The following values of maximum shift of a host atom and defect formation energy were obtained from PBEsol calculations in Quantum ESPRESSO 7.5 for 8 point defects in crystals that contain niobium.

```
crystal     crystal structure                                               defect  max. shift of a host atom (Å)  defect formation energy (eV)
HfNbCN                    R3m                    N-on-C antisite, cell of 28 atoms                           0.03                         -1.50
BaSrZrNbO6              F-43m                  Sr-on-Ba antisite, cell of 40 atoms                           0.03                          0.14
Nb3WC4                  Pm-3m                   W-on-Nb antisite, cell of 32 atoms                           0.03                          1.67
Ti2Nb2CN3                Cmmm  N vacancy (next to 2 Nb and 4 Ti), cell of 31 atoms                           0.07                          2.04
Ti4NbN5                  C2/m  N vacancy (next to 1 Nb and 5 Ti), cell of 29 atoms                           0.09                          2.67
NbSi2C3                  P3m1           Si vacancy (site 2 of 2), cell of 23 atoms                           0.21                          5.31
LaYNb2O8                   C2            O vacancy (site 1 of 4), cell of 23 atoms                           0.18                          5.81
Sr2TiNbO6               Fm-3m                          O vacancy, cell of 29 atoms                           0.09                          6.36
```

- The highest defect formation energy in the table belongs to the O vacancy in Sr2TiNbO6, at 6.36 eV, and the lowest to the N-on-C antisite in HfNbCN, at -1.50 eV.
- The maximum shift of a host atom broadly follows the defect formation energy: where the defect formation energy is higher, the maximum shift of a host atom is mostly larger too.
- One exception concerns the O vacancy in Sr2TiNbO6 and the Si vacancy in NbSi2C3. The defect formation energy is higher for the O vacancy in Sr2TiNbO6 (6.36 eV) than for the Si vacancy in NbSi2C3 (5.31 eV), while the maximum shift of a host atom of the O vacancy in Sr2TiNbO6, at 0.09 Å, is smaller than that of the Si vacancy in NbSi2C3, at 0.21 Å.

The defect energies are for neutral defects, with atoms exchanged with the pure elements.